**The shear modulus, mean nearest-neighbour distance and density of crystals that contain gallium from calculation**

We calculated the shear modulus, mean nearest-neighbour distance and density of 8 crystals that contain gallium with PET-OMat-S in UPET. The table collects the results. Mean atomic masses are obtained from the formulas alone and are not results of the calculations.

```
crystal      structure  shear modulus (GPa)  mean atomic mass (u)  mean nearest-neighbour distance (Å)  density (g/cm³)
GaCuSi           P-43m                 8.02                    54                                2.467             5.53
Al3GaSbAs3         R3m                36.14                    62                                2.522             4.10
Al2Ga2BiAs3       Fmm2                34.42                    78                                2.524             5.04
GaInN2            P3m1                76.68                    53                                2.029             6.35
Ga2CS              R3m                52.75                    46                                2.086             4.63
Ga3InSb4          Amm2                24.10                   101                                2.715             5.32
GaCu4Ag2Sn        Amm2                28.52                    82                                2.624             8.95
Sc3GaN4           Cmmm               119.22                    33                                2.205             4.84
```

The shear modulus ranges from 8.02 GPa for GaCuSi to 119.22 GPa for Sc3GaN4. As a tendency, a lower mean atomic mass is found together with a higher shear modulus. One exception is Al2Ga2BiAs3, whose shear modulus (34.42 GPa) is higher than that of GaCuSi (8.02 GPa) while its mean atomic mass (78 u) is higher than that of GaCuSi (54 u).